## Crystals that contain oxygen: calculated minimum direct gaps

For 9 crystals that contain oxygen, the table reports minimum direct gaps as obtained from calculations with PBEsol. These calculations were carried out in SIESTA. The crystal structures were relaxed beforehand with r2SCAN. The mean atomic mass requires no calculation beyond the formula of each crystal.

\begin{tabular}{lrr}
\hline
crystal & mean atomic mass (u) & minimum direct gap (eV) \\
\hline
NaNbO3 (P4/mbm) & 33 & 1.887 \\
ZrTi2Pb3O9 (Cmmm) & 64 & 2.089 \\
ZrHf2GeO8 (P2/m) & 54 & 2.447 \\
ScSbO3 (R-3) & 43 & 2.881 \\
K2GaBO4 (F-43m) & 28 & 3.405 \\
Sc2TaNbO8 (I-4) & 41 & 3.653 \\
HfO2 (fluorite) & 70 & 3.744 \\
BaSrHfSnO6 (F-43m) & 62 & 3.885 \\
CO2 (P4\_12\_12) & 15 & 6.533 \\
\hline
\end{tabular}

Of the crystals listed, CO2 has the largest minimum direct gap, at 6.533 eV. The smallest minimum direct gap belongs to NaNbO3, at 1.887 eV. Within this table, the minimum direct gap and the mean atomic mass show no evident correlation.